For 6 crystals of space group P2_1/m, the density, refractive index, formation energy and maximum zone-centre phonon frequency without LO shift were computed with r2SCAN using the unnamed code, and the results are collected in the following table.

| crystal | density (g/cm³) | long-wavelength refractive index | formation energy (eV/atom) | max. phonon at Γ, no LO shift (cm⁻¹) |
|---|---|---|---|---|
| Lu2Si2O7 | 6.4 | 1.8 | -3.4653 | 1059.4 |
| La2Si2O7 | 4.5 | 1.8 | -3.4690 | 1026.1 |
| Y2Si2O7 | 4.1 | 1.8 | -3.5068 | 1051.6 |
| Sc2Si2O7 | 3.5 | 1.9 | -3.3833 | 1065.8 |
| CsPH2O4 | 3.3 | 1.5 | -1.9593 | 2955.8 |
| NaHO | 2.1 | 1.5 | -1.4309 | 3805.8 |

A broad positive relation between formation energy and maximum zone-centre phonon frequency without LO shift is observed: a higher formation energy mostly goes with a higher maximum zone-centre phonon frequency without LO shift. Compare La2Si2O7 and Y2Si2O7: the formation energy is higher for La2Si2O7 (-3.4690 eV/atom against -3.5068 eV/atom), whereas the maximum zone-centre phonon frequency without LO shift of La2Si2O7 is lower (1026.1 cm⁻¹ against 1051.6 cm⁻¹). This does not follow the tendency. The lowest maximum zone-centre phonon frequency without LO shift was calculated for La2Si2O7, 1026.1 cm⁻¹, whereas NaHO reaches the highest maximum zone-centre phonon frequency without LO shift in the set, 3805.8 cm⁻¹.